### Films that contain iridium: calculated work function and surface energy

We calculate the work function and surface energy of 9 films that contain iridium with r2SCAN, using GPAW 26.7.0, and collect the results in the table below.

\begin{tabular}{lrrrr}
\hline
crystal & crystal structure & film & work function (eV) & surface energy (J/m²) \\
\hline
Ba2IrO4(001) & I4/mmm & 19.8 Å & 2.1 & 0.5 \\
LaIrGe3(100) & I4mm & 6.6 Å & 4.1 & 1.1 \\
GaNiIrBi(010) & Pmn2\_1 & 10.5 Å & 4.3 & 1.5 \\
PdIrGe2(010) & Pmc2\_1 & 6.2 Å & 4.4 & 1.6 \\
IrGe(001) & Pnma & 12.5 Å & 4.7 & 1.6 \\
NiIrSi2(100) & Pmn2\_1 & 5.2 Å & 4.9 & 2.1 \\
PtIrSi2(100) & Pmn2\_1 & 7.1 Å & 4.9 & 2.0 \\
PdIrGe(100) & P4/nmm & 9.6 Å & 5.0 & 1.5 \\
IrW(001) & Pmma & 4.8 Å & 5.1 & 2.6 \\
\hline
\end{tabular}

In general, a higher surface energy goes with a larger work function in this table. The tendency breaks for PdIrGe2(010) and PdIrGe(100). With 1.6 J/m² against 1.5 J/m², the surface energy of PdIrGe2(010) is higher, yet its work function (4.4 eV) is smaller than that of PdIrGe(100) (5.0 eV). IrW(001) has the largest work function in the table, 5.1 eV, and Ba2IrO4(001) has the smallest, 2.1 eV.